Computed volume per atom and density for crystals that contain oxygen

Listed here are volume per atom and density for 12 crystals that contain oxygen. The values were obtained from calculations with BLYP in GPAW. The mean atomic mass is derived from the chemical formula rather than from the calculations.

| crystal | volume per atom (Å³) | density (g/cm³) | mean atomic mass (u) |
|---|---|---|---|
| CuO (CsCl type) | 9.61 | 6.9 | 39.77 |
| CdO (rock salt) | 14.12 | 7.6 | 64.20 |
| CoO (WC type) | 9.92 | 6.3 | 37.47 |
| Cu2O (Pn-3m) | 13.85 | 5.7 | 47.70 |
| CuO (P4/mmm) | 12.35 | 5.3 | 39.77 |
| NiO (rock salt) | 9.48 | 6.5 | 37.35 |
| RhO2 (fluorite) | 10.31 | 7.2 | 44.97 |
| TiO (WC type) | 10.13 | 5.2 | 31.93 |
| Ag2O (Pn-3m) | 19.53 | 6.6 | 77.25 |
| SnO2 (rutile) | 12.77 | 6.5 | 50.24 |
| AlO (CsCl type) | 10.99 | 3.2 | 21.49 |
| CoO (rock salt) | 9.99 | 6.2 | 37.47 |

Of the listed crystals, Ag2O has the largest volume per atom, at 19.53 Å³, and NiO the smallest, at 9.48 Å³. Crystals with a higher mean atomic mass mostly have a larger volume per atom as well. An exception is seen for CuO (CsCl type) and AlO: CuO (CsCl type) has the higher mean atomic mass of the two (39.77 u against 21.49 u), yet its volume per atom is smaller (9.61 Å³ against 10.99 Å³).